The table lists the calculated minimum optical phonon frequency, volume per atom and formation energy of 12 crystals that contain magnesium, obtained at the MACE-MPA-0 level with MACE.

```
crystal,structure,min. optical phonon at Γ (cm⁻¹),volume per atom (Å³),formation energy (eV/atom)
Mg2ZnGeO4,P4/mmm,-330,10.96,-1.87
Mg2ScBiO6,P4/mmm,-242,13.75,-1.80
CaLi2MgAsPO8,P3,-103,11.31,-2.45
MgVPBr,Pmm2,-75,25.39,-0.36
MgZnHg2Se4,Pmm2,13,28.12,-0.58
MgTiCu2O4,C2/m,42,11.67,-2.12
Mg2PbS3,P-3m1,61,20.82,-1.08
SrMgCuAs2,P3m1,80,23.45,-0.66
MgSnP2,I-42d,83,25.16,-0.33
MgSnSeC,R3m,90,22.02,0.28
CaLaMg4,F-43m,99,28.54,-0.11
Li4Mg2SiGeO8,Pm,128,10.98,-2.52
```

Where the volume per atom was larger, the formation energy was usually higher too. A counterexample came from MgZnHg2Se4 and MgSnSeC: with 28.12 Å³ the volume per atom of MgZnHg2Se4 was larger than the 22.02 Å³ of MgSnSeC, but its formation energy of -0.58 eV/atom was lower than 0.28 eV/atom. CaLi2MgAsPO8 and Mg2ZnGeO4 likewise went against the trend. With 11.31 Å³, CaLi2MgAsPO8 had a larger volume per atom than Mg2ZnGeO4 with 10.96 Å³, while the formation energy of CaLi2MgAsPO8, -2.45 eV/atom, was lower than that of Mg2ZnGeO4, -1.87 eV/atom. Among the 5 crystals that contain oxygen, the volume per atom averaged 11.73 Å³, against 24.79 Å³ among the rest. The largest volume per atom belonged to CaLaMg4 (28.54 Å³), the smallest to Mg2ZnGeO4 (10.96 Å³).

Where the table listed a negative phonon frequency, it was recording an imaginary one. Any imaginary frequency meant that the structure, as arranged here, was not stable.